Using Quantum ESPRESSO 7.5 with PBEsol, I calculated the defect formation energy and maximum gap near the Fermi level of 12 point defects in crystals that contain gallium, and these are the values.

```
crystal     crystal structure                                                                        defect  defect formation energy (eV)  max. gap near the Fermi level (eV)
Ga5In3N8                 P3m1                             In-on-Ga antisite (site 5 of 5), cell of 48 atoms                         1.121                               0.225
GaAlP2                    R3m                           P vacancy (next to 1 Al and 3 Ga), cell of 31 atoms                         3.285                               0.232
Al2GaIn2P5                 Cm                                    In vacancy (site 2 of 2), cell of 29 atoms                         4.277                               0.371
Al2GaIn3N6               P3m1                             Ga-on-Al antisite (site 2 of 2), cell of 36 atoms                         1.575                               0.532
AlGaIn2N4                 I-4  In-on-Al antisite, +1.5% biaxial strain in the (001) plane, cell of 32 atoms                         3.153                               0.611
GaInP2                   P3m1                                           Ga-on-In antisite, cell of 36 atoms                        -0.482                               0.642
Al3Ga4As7                  C2                                              O interstitial, cell of 29 atoms                        -1.667                               0.932
Al3GaAs2P2                 Cm                                           Al-on-Ga antisite, cell of 32 atoms                        -0.312                               1.316
AlGa2InO6                  R3                             Al-on-Ga antisite (site 1 of 2), cell of 40 atoms                        -2.785                               2.690
Sc2AlGaN4                 I-4                                           Ga-on-Al antisite, cell of 32 atoms                         1.736                               2.705
Al2GaInO6                  Cm                           O vacancy (next to 1 Al and 2 Ga), cell of 29 atoms                         4.264                               2.798
Na2AlGaO4                C2/m                                           Ga-on-Al antisite, cell of 32 atoms                         2.817                               3.728
```

The defect formation energy and the maximum gap near the Fermi level do not appear to be related in any clear way here. The mean maximum gap near the Fermi level is 3.072 eV for the 3 crystals that contain oxygen and 0.841 eV for the remaining ones. The Ga-on-Al antisite in Na2AlGaO4 has the largest maximum gap near the Fermi level in the table (3.728 eV), and the In-on-Ga antisite in Ga5In3N8 has the smallest maximum gap near the Fermi level (0.225 eV).